Below are 11 point defects in crystals that contain fluorine. Their gap between filled and empty levels and substitution energy were calculated using PBE as implemented in GPAW 26.7.0.

```
crystal	crystal structure	defect	gap between filled and empty levels (eV)	substitution energy (eV)
K2NiF4	I4/mmm	Cu-doped, cell of 28 atoms	0.0	0.700
PbIF	–	Au-doped, sheet, cell of 24 atoms	0.0	2.337
CsKF2	P4/mmm	Tl-doped, cell of 32 atoms	4.5	1.732
NaYF4	R-3m	Sc-doped, cell of 24 atoms	5.9	0.991
KBiF6	Ia-3	Cs-doped, cell of 32 atoms	3.0	-0.105
CsHF2	I4/mcm	Ba-doped, cell of 32 atoms	0.0	0.696
InF3	R-3c	Sn-doped, cell of 32 atoms	0.0	1.036
BaFeF4	Cmc2_1	Cu-doped, cell of 24 atoms	0.0	0.159
K2MgZnF6	Fm-3m	Cs-doped, cell of 30 atoms	5.4	0.601
CsCdF3	cubic perovskite	In-doped, cell of 40 atoms	0.0	0.375
CdPtF6	R-3	In-doped, cell of 32 atoms	0.0	-3.338
```

Of these crystals, Au-doped PbIF has the highest substitution energy, at 2.337 eV, whilst In-doped CdPtF6 has the lowest substitution energy, at -3.338 eV. In this table there is no clear relation between gap between filled and empty levels and substitution energy.

Defect energies refer to neutral defects, with atoms exchanged with the pure elements.